Computed minimum direct gap and electron affinity in films that contain bismuth

Shown below are 8 films that contain bismuth with their minimum direct gap and electron affinity. All values were calculated with PW91 using GPAW. All structures used here had previously been relaxed with PBE.

```
crystal	crystal structure	film	minimum direct gap (eV)	electron affinity (eV)
Al4Ga6Bi5Sb5(11-20)	–	9 Å, Bi at the surface	0.88	3.51
Cd2Si2BiAs3(11-20)	–	8 Å, Bi at the surface	0.41	4.07
AlBiO3(100)	C2/m	11.8 Å	2.59	3.48
SrAuBi(11-20)	P6_3/mmc	9.8 Å	0.35	3.54
InBi(110)	–	10 Å, Bi at the surface	0.19	4.04
AgBiS2(11-20)	R-3m	4.0 Å	1.45	3.49
In2BiSb(11-20)	R3m	7.2 Å	0.28	4.01
In2BiAs(110)	–	10 Å, As at the surface	0.19	4.46
```

- The electron affinity and the minimum direct gap broadly move in opposite directions: where the electron affinity is larger, the minimum direct gap is mostly smaller.
- The trend does not hold everywhere. Compared with In2BiSb(11-20), Cd2Si2BiAs3(11-20) has a larger electron affinity (4.07 eV against 4.01 eV), but its minimum direct gap is larger (0.41 eV against 0.28 eV).
- On average, the minimum direct gap is 0.22 eV for the 3 crystals that contain indium and 1.14 eV for the rest.
- The electron affinity does not settle the minimum direct gap, as AlBiO3(100) and AgBiS2(11-20) show. Their electron affinity is close (3.48 eV against 3.49 eV), while their minimum direct gap is 2.59 eV against 1.45 eV.